We start from a table of 13 oxygen vacancies. The columns give the maximum shift of a host atom and outward shift of the neighbours, which were obtained from PET-OMat-S calculations run in UPET.

```
crystal     crystal structure                                               defect  max. shift of a host atom (Å)  mean outward shift of neighbours (Å)
TiSnPb2O6                Pmm2           O vacancy (next to 2 Sn), cell of 29 atoms                           0.25                                -0.204
GeSnO4                  I-4m2  O vacancy (next to 1 Ge and 2 Sn), cell of 29 atoms                           0.42                                -0.165
Ge3SnO8                    P2            O vacancy (site 3 of 4), cell of 23 atoms                           0.30                                -0.052
La2YScO6                 Amm2           O vacancy (next to 2 Sc), cell of 29 atoms                           0.10                                -0.023
Mg3MnO4                  C2/m  O vacancy (next to 5 Mg and 1 Mn), cell of 31 atoms                           0.16                                 0.001
Hf2TiGeO8                  Cm            O vacancy (site 3 of 8), cell of 35 atoms                           2.28                                 0.068
Ba3Ta2NiO9              P-3m1           O vacancy (next to 2 Ta), cell of 29 atoms                           0.09                                 0.084
VClO                        –                   O vacancy, sheet, cell of 23 atoms                           0.18                                 0.088
MgCo2O4                spinel                          O vacancy, cell of 27 atoms                           0.23                                 0.106
LiCoO2                   R-3m                          O vacancy, cell of 27 atoms                           0.21                                 0.106
CaMo2PbO8                 I-4            O vacancy (site 2 of 2), cell of 23 atoms                           0.55                                 0.136
Hf2TiVO8                 Cmm2            O vacancy (site 2 of 4), cell of 23 atoms                           0.34                                 0.239
TiVO4                 P-42_1m   O vacancy (next to 2 Ti and 1 V), cell of 23 atoms                           0.34                                 0.267
```

Comparing outward shift of the neighbours with maximum shift of a host atom, we find no clear relation between the two in this table. The largest maximum shift of a host atom in the table belongs to the O vacancy in Hf2TiGeO8 (2.28 Å). The smallest belongs to the O vacancy in Ba3Ta2NiO9 (0.09 Å).